### Defect formation energy, outward shift of the neighbours and maximum shift of a host atom of point defects in crystals that contain zirconium

For 9 point defects in crystals that contain zirconium, the table reports defect formation energy, outward shift of the neighbours and maximum shift of a host atom as obtained from calculations with MACE-MPA-0+D3(BJ). These calculations were carried out in MACE.

| crystal | crystal structure | defect | defect formation energy (eV) | mean outward shift of neighbours (Å) | max. shift of a host atom (Å) |
|---|---|---|---|---|---|
| ZrTiO4 | I-4m2 | O vacancy (next to 2 Ti and 1 Zr), +1.6% biaxial strain in the (001) plane, cell of 29 atoms | 4.9 | 0.30 | 0.35 |
| ZrTi2Pb3O9 | P4mm | O vacancy (site 2 of 6), cell of 29 atoms | 4.8 | 0.19 | 0.19 |
| Zr3GeO8 | I-42m | Zr vacancy (8-fold site), cell of 23 atoms | 16.2 | 0.15 | 0.28 |
| ZrHfTeO3 | – | Zr vacancy, sheet, cell of 23 atoms | 3.3 | 0.14 | 0.30 |
| ZrHf3O8 | I-42m | Zr-on-Hf antisite (site 1 of 2), cell of 24 atoms | 0.6 | 0.03 | 0.03 |
| ZrSnS4 | P3m1 | Zr vacancy, cell of 23 atoms | 6.6 | 0.02 | 1.02 |
| ZrHf3Te3Se5 | Pm | Zr-on-Hf antisite (site 3 of 3), cell of 24 atoms | -0.1 | 0.02 | 0.03 |
| ZrHf2TiO8 | Pm | Zr-on-Hf antisite (site 2 of 2), cell of 24 atoms | 0.6 | 0.02 | 0.02 |
| ZrGe3O8 | Pmmm | O vacancy (site 1 of 4), cell of 35 atoms | 4.2 | 0.00 | 0.23 |

In most cases, a larger maximum shift of a host atom goes with a higher defect formation energy. One exception concerns the O vacancy in ZrTiO4 and the Zr vacancy in Zr3GeO8. Of the two, the O vacancy in ZrTiO4 has the larger maximum shift of a host atom, at 0.35 Å compared with 0.28 Å. Its defect formation energy of 4.9 eV is nevertheless lower than the 16.2 eV found for the Zr vacancy in Zr3GeO8. The Zr vacancy in Zr3GeO8 shows the highest defect formation energy in the table, with 16.2 eV. The Zr-on-Hf antisite in ZrHf3Te3Se5 lies at the other end, with -0.1 eV. The 4 crystals that contain hafnium have a mean defect formation energy of 1.1 eV. The remaining crystals average 7.3 eV. The defect energies assume exchange of atoms with the pure elements. The defects themselves are neutral.